Calculations with PBE in VASP supply the maximum atomic spin moment and formation energy of 14 crystals that contain iridium, and these values make up the table below.

| crystal | max. spin moment of an atom (μB) | formation energy (eV/atom) |
|---|---|---|
| TiAl2Ir (I4/mmm) | 0.9 | -0.607 |
| TiFeIr2B2 (Amm2) | 1.1 | -0.558 |
| Ba2Mn3Ir (Ama2) | 3.7 | 0.296 |
| NiIr2Sn2 (I4_1/amd) | 0.0 | 0.081 |
| Co2Ir (P3m1) | 1.7 | 0.043 |
| Ni3Cu3Ir2 (P2/c) | 0.5 | 0.074 |
| CoIr3 (Imm2) | 1.9 | 0.022 |
| Fe5Ir7B3 (Pmma) | 3.0 | -0.141 |
| Mn2ZnIr5P2 (Pbam) | 3.9 | -0.219 |
| YCrIr3B (P6/mmm) | 2.1 | -0.510 |
| LaCrIr (P2_1) | 2.3 | -0.162 |
| Mn3IrO (P-4m2) | 3.6 | -0.478 |
| Zr6Al8Ni8Ir7 (Fm-3m) | 0.0 | -0.631 |
| Li8MgMn3Ir4 (P-42m) | 3.3 | -0.100 |

No consistent connection between the maximum atomic spin moment and the formation energy can be discerned in these data. Of the crystals in the table, Ba2Mn3Ir has the highest formation energy, at 0.296 eV/atom, and Zr6Al8Ni8Ir7 the lowest, at -0.631 eV/atom.